## Calculated minimum direct gap, mean nearest-neighbour distance and density for crystals of three elements

We calculated the minimum direct gap, mean nearest-neighbour distance and density of 15 crystals of three elements with PBEsol in CP2K 2026.2, and the table collects the results. The formula alone fixes the mean atomic mass, so this column is not a calculated result.

| crystal | mean atomic mass (u) | minimum direct gap (eV) | mean nearest-neighbour distance (Å) | density (g/cm³) |
|---|---|---|---|---|
| MgWO4 (I4_1/amd) | 45.36 | 4.670 | 1.824 | 5.9 |
| TaAlO4 (P2/c) | 45.32 | 4.022 | 1.903 | 7.5 |
| SrHfO3 (Cmcm) | 62.82 | 3.976 | 2.174 | 7.7 |
| TiGeO4 (P312) | 30.75 | 3.941 | 1.768 | 2.4 |
| NbAlO4 (C2/m) | 30.65 | 3.762 | 1.868 | 4.3 |
| SrZrO3 (cubic perovskite) | 45.37 | 3.564 | 2.246 | 5.3 |
| HfTiO4 (C2/m) | 48.39 | 2.989 | 1.946 | 6.4 |
| TiNiSi (half-Heusler) | 44.88 | 1.294 | 2.391 | 5.3 |
| LaSF (P4/nmm) | 63.32 | 1.209 | 2.684 | 5.6 |
| ScBiO3 (P3m1) | 60.39 | 1.079 | 2.214 | 7.4 |
| BiFeO3 (R3c) | 62.56 | 1.022 | 2.026 | 8.4 |
| B3SbP2 (Cmc2_1) | 36.02 | 0.574 | 2.002 | 4.4 |
| Ga3AlAs4 (Pmm2) | 66.98 | 0.542 | 2.465 | 4.8 |
| AlInAs2 (P3m1) | 72.91 | 0.213 | 2.541 | 4.6 |
| Cd3HgTe4 (P-43m) | 131.03 | 0.157 | 2.831 | 6.2 |

Cd3HgTe4 has the largest mean nearest-neighbour distance in the table, 2.831 Å, and TiGeO4 the smallest, 1.768 Å. A larger mean nearest-neighbour distance tends to go with a higher mean atomic mass in this table. For TiNiSi and HfTiO4, the mean nearest-neighbour distance is 2.391 Å and 1.946 Å, and the mean atomic mass is 44.88 u and 48.39 u. Here the crystal with the larger mean nearest-neighbour distance has the lower mean atomic mass, against the tendency.